## Computed electron affinity, ionisation energy and band gap for films that contain magnesium

We calculated the electron affinity, ionisation energy and band gap of 7 films that contain magnesium with HSE06 in the unnamed code. The results are collected in the table. The structures used here had been relaxed with r2SCAN in a previous step.

```
crystal             crystal structure    film  electron affinity (eV)  ionisation energy (eV)  band gap (eV)
Mg4NiO5(100)                     C2/m  17.1 Å                     3.6                     4.1           0.47
MgZn2Cd2Te5(11-20)                R3m   8.9 Å                     3.3                     5.9           2.55
Li2MgZrO4(100)                  I-4m2  10.5 Å                     1.5                     6.2           4.70
MgMoN2(11-20)                P6_3/mmc   7.2 Å                     3.1                     3.9           0.77
MgZn2N2(11-20)                  P-3m1   5.0 Å                     4.5                     5.2           0.74
Mg2Ge(110)               antifluorite  13.5 Å                     3.3                     4.1           0.78
MgGa2SiN4(100)                  I-42m   4.5 Å                     5.9                     6.2           0.30
```

The electron affinity and the band gap tend to run in opposite directions: a larger electron affinity usually comes with a smaller band gap. MgZn2Cd2Te5(11-20) does not follow this tendency: its electron affinity is larger than that of MgMoN2(11-20) (3.3 eV compared with 3.1 eV), yet its band gap is larger (2.55 eV compared with 0.77 eV). The mean electron affinity is 4.5 eV for the 3 crystals that contain nitrogen and 2.9 eV for all others.